# Calculated transverse speed of sound, elastic constant C44, longitudinal speed of sound and mean nearest-neighbour distance of crystals with the zinc-blende structure

The table below lists the transverse speed of sound, elastic constant C44, longitudinal speed of sound and mean nearest-neighbour distance of 7 crystals with the zinc-blende structure, all calculated with r2SCAN+D3(BJ) in GPAW.

```
crystal  transverse speed of sound (km/s)  C44 (GPa)  longitudinal speed of sound (km/s)  mean nearest-neighbour distance (Å)
HgTe                                1.321         20                               2.784                                 2.83
HgSe                                1.251         20                               2.945                                 2.67
CdSe                                1.623         22                               3.638                                 2.64
InP                                 2.698         47                               4.959                                 2.54
CdS                                 1.869         26                               4.239                                 2.53
ZnS                                 2.948         52                               5.588                                 2.32
BP                                  7.667        201                              11.665                                 1.96
```

The mean nearest-neighbour distance ranges from 1.96 Å for BP to 2.83 Å for HgTe. On the whole, the longitudinal speed of sound runs against the mean nearest-neighbour distance, with crystals of larger mean nearest-neighbour distance mostly showing a lower longitudinal speed of sound. Comparing InP with CdS shows a departure from the tendency: InP has the larger mean nearest-neighbour distance (2.54 Å versus 2.53 Å) but the higher longitudinal speed of sound (4.959 km/s versus 4.239 km/s).